Below are band gap and Debye temperature for 6 crystals of two elements. The values were computed with r2SCAN+D3(BJ), using GPAW 26.7.0.

```
crystal             band gap (eV)  elastic Debye temperature (K)
NaF (rock salt)             7.337                            512
ZnS (zinc blende)           2.803                            367
KH (rock salt)              3.898                            326
HfTe2 (Pa-3)                0.000                            212
HgTe (rock salt)            0.000                            159
HgSe (zinc blende)          0.000                            137
```

In most cases, the higher the Debye temperature, the larger the band gap. Against the tendency: Debye temperature 367 K for ZnS and 326 K for KH, band gap 2.803 eV and 3.898 eV. The band gap of ZnS is thus smaller despite its higher Debye temperature.